Crystals of space group P4/mmm that contain fluorine and their band gap, mean nearest-neighbour distance, formation energy and density of states near the Fermi level

This page gathers band gap, mean nearest-neighbour distance, formation energy and density of states near the Fermi level for 10 crystals of space group P4/mmm that contain fluorine. None of these numbers are measured. They come from r2SCAN calculations run in VASP 6.6.1.

| crystal | band gap (eV) | mean nearest-neighbour distance (Å) | formation energy (eV/atom) | DOS within 0.2 eV of the Fermi level (states/eV per atom) |
|---|---|---|---|---|
| RbWN2F | 0.00 | 2.1861 | -0.8918 | 0.317 |
| CuGePF | 0.00 | 2.2203 | -0.5825 | 0.143 |
| InH2F | 0.00 | 1.9431 | -0.7307 | 0.057 |
| CuPbPF | 0.00 | 2.2921 | -0.6724 | 0.189 |
| CsWN2F | 0.00 | 2.2260 | -0.7307 | 0.372 |
| GaH2F | 0.00 | 1.7584 | -0.7699 | 0.051 |
| KWN2F | 0.00 | 2.1631 | -0.9762 | 0.289 |
| CuSnPF | 0.00 | 2.2456 | -0.7300 | 0.129 |
| RbWP2F | 0.00 | 2.5068 | -0.6444 | 0.513 |
| RbWAs2F | 0.00 | 2.5420 | -0.5774 | 0.554 |

If you compare pairs of crystals, the one with the larger mean nearest-neighbour distance mostly also has the higher formation energy. Not every pair follows this. For RbWN2F the mean nearest-neighbour distance is 2.1861 Å and the formation energy is -0.8918 eV/atom. For InH2F they are 1.9431 Å and -0.7307 eV/atom. So the larger mean nearest-neighbour distance here comes with the lower formation energy. The mean nearest-neighbour distance ranges from 1.7584 Å for GaH2F up to 2.5420 Å for RbWAs2F.